Calculated with PBEsol in VASP 6.6.1, the Young's modulus and mean nearest-neighbour distance of 15 crystals of the Cu3Au type are collected in the table below.

| crystal | Young's modulus (GPa) | mean nearest-neighbour distance (Å) |
|---|---|---|
| PdRu3 | 448 | 2.68 |
| Co3Ir | 377 | 2.51 |
| TiPt3 | 326 | 2.76 |
| Ni3Si | 305 | 2.45 |
| AlNi3 | 244 | 2.49 |
| Co3Ag | 226 | 2.57 |
| TaPt3 | 224 | 2.79 |
| Ni3Pb | 190 | 2.65 |
| TaPd3 | 163 | 2.77 |
| AlFe3 | 150 | 2.54 |
| InPd3 | 134 | 2.81 |
| Ag3Au | 98 | 2.87 |
| MnAg3 | 85 | 2.85 |
| MgCd3 | 34 | 3.08 |
| SrAg3 | 29 | 3.15 |

By and large, mean nearest-neighbour distance decreases as Young's modulus increases across these crystals. Against the tendency, PdRu3 shows a higher Young's modulus than AlNi3 (448 GPa vs. 244 GPa), while its mean nearest-neighbour distance is larger (2.68 Å vs. 2.49 Å). Splitting the table, the 4 crystals that contain silver average 110 GPa in Young's modulus, while the remaining ones average 236 GPa.